**Fermi velocity and density of states near the Fermi level in crystals that contain boron**

For 15 crystals that contain boron, the table gives the Fermi velocity and density of states near the Fermi level as calculated with PBE in Elk. All structures here are relaxed beforehand with PBEsol. Unlike the other columns, the mean atomic mass is not a calculated result but follows from the formula.

| crystal | structure | mean Fermi velocity (×10⁵ m/s) | mean atomic mass (u) | DOS within 0.2 eV of the Fermi level (states/eV per atom) |
|---|---|---|---|---|
| MoB2 | P6/mmm | 6.55 | 39 | 0.49 |
| VB2 | P6/mmm | 5.00 | 24 | 0.39 |
| ZrHfB2 | P4/mmm | 6.60 | 73 | 0.55 |
| Ir2B | antifluorite | 6.40 | 132 | 0.96 |
| W2SiB | P-6m2 | 3.82 | 102 | 0.58 |
| NbB2 | P6/mmm | 8.33 | 38 | 0.33 |
| TaB2 | P6/mmm | 8.83 | 68 | 0.33 |
| MgB2 | P6/mmm | 8.37 | 15 | 0.23 |
| GaBSbAs | P3m1 | 8.31 | 69 | 0.41 |
| HfB | rock salt | 6.92 | 95 | 0.54 |
| BP | rock salt | 11.00 | 21 | 0.37 |
| ScB2 | P6/mmm | 6.04 | 22 | 0.30 |
| LaB2 | P6/mmm | 5.33 | 54 | 0.56 |
| BN | WC type | 8.80 | 12 | 0.21 |
| InBSbAs | Pmm2 | 6.38 | 81 | 0.46 |

Of all entries, Ir2B shows the highest density of states near the Fermi level (0.96 states/eV per atom), while BN shows the lowest density of states near the Fermi level (0.21 states/eV per atom). On the whole, the crystals with the higher mean atomic mass also have the higher density of states near the Fermi level. Compare InBSbAs and LaB2. The mean atomic mass of InBSbAs is higher, 81 u against 54 u, but its density of states near the Fermi level is lower: 0.46 states/eV per atom against 0.56 states/eV per atom.